## Results for crystals that contain indium: lattice thermal conductivity at 300 K and Poisson's ratio

The table below lists the lattice thermal conductivity at 300 K and Poisson's ratio of 7 crystals that contain indium, as they were calculated with PBEsol in the unnamed plane-wave code.

| crystal | structure | lattice thermal conductivity at 300 K (W/(m K)) | Poisson's ratio |
|---|---|---|---|
| InAs | zinc blende | 24.67 | 0.294 |
| GaIn5P6 | P3m1 | 35.19 | 0.289 |
| InPO4 | I4_1/amd | 6.69 | 0.320 |
| GaIn5Sb6 | P3m1 | 7.95 | 0.295 |
| InSb | zinc blende | 14.66 | 0.291 |
| In4SbP3 | P-43m | 17.19 | 0.299 |
| In4Sb3P | P-43m | 9.20 | 0.305 |

The values of the Poisson's ratio spanned the range between GaIn5P6, with 0.289, and InPO4, with 0.320. Crystals with a higher lattice thermal conductivity at 300 K tended to have a lower Poisson's ratio. One exception was InAs: its lattice thermal conductivity at 300 K was higher than that of InSb (24.67 W/(m K) against 14.66 W/(m K)), yet its Poisson's ratio, 0.294, was higher than the 0.291 of InSb.